This table holds density and volume per atom for 10 crystals that contain tin. The values come from PET-OMat-S calculations run in UPET. The mean atomic mass is fixed by the chemical formula rather than computed.

```json
[
  {"crystal": "Si3Sn2Pb3 (Cm)", "mean atomic mass (u)": 117.9, "density (g/cm³)": 6.2, "volume per atom (Å³)": 31.83},
  {"crystal": "Pr2SnPb2 (P4/mbm)", "mean atomic mass (u)": 163.0, "density (g/cm³)": 8.6, "volume per atom (Å³)": 31.53},
  {"crystal": "GeSn4Te2S3 (R3m)", "mean atomic mass (u)": 89.9, "density (g/cm³)": 5.5, "volume per atom (Å³)": 27.21},
  {"crystal": "Sn4SeS3 (Pm-3m)", "mean atomic mass (u)": 81.2, "density (g/cm³)": 5.2, "volume per atom (Å³)": 25.71},
  {"crystal": "YPtSn (half-Heusler)", "mean atomic mass (u)": 134.2, "density (g/cm³)": 9.1, "volume per atom (Å³)": 24.58},
  {"crystal": "IrSn2 (fluorite)", "mean atomic mass (u)": 143.2, "density (g/cm³)": 10.7, "volume per atom (Å³)": 22.18},
  {"crystal": "HfPtSn (half-Heusler)", "mean atomic mass (u)": 164.1, "density (g/cm³)": 12.6, "volume per atom (Å³)": 21.63},
  {"crystal": "V6SnSb (Pm-3)", "mean atomic mass (u)": 68.3, "density (g/cm³)": 7.5, "volume per atom (Å³)": 15.16},
  {"crystal": "TlSn2SbO6 (Amm2)", "mean atomic mass (u)": 66.0, "density (g/cm³)": 7.6, "volume per atom (Å³)": 14.38},
  {"crystal": "Cr3SnO8 (Pmmm)", "mean atomic mass (u)": 33.6, "density (g/cm³)": 5.2, "volume per atom (Å³)": 10.70}
]
```

The mean atomic mass and the density tend to rise together: a higher mean atomic mass usually comes with a higher density. Compare GeSn4Te2S3 with TlSn2SbO6. With 89.9 u, GeSn4Te2S3 has a higher mean atomic mass than TlSn2SbO6 (66.0 u), and still its density of 5.5 g/cm³ is lower than that of TlSn2SbO6, which is 7.6 g/cm³. GeSn4Te2S3 has heavier atoms than TlSn2SbO6, yet it is less dense. Each atom takes up 27.21 Å³, against 14.38 Å³ for TlSn2SbO6, and that accounts for the difference. For Pr2SnPb2 and HfPtSn the mean atomic mass is almost the same, 163.0 u and 164.1 u, but the densities differ clearly, at 8.6 g/cm³ and 12.6 g/cm³.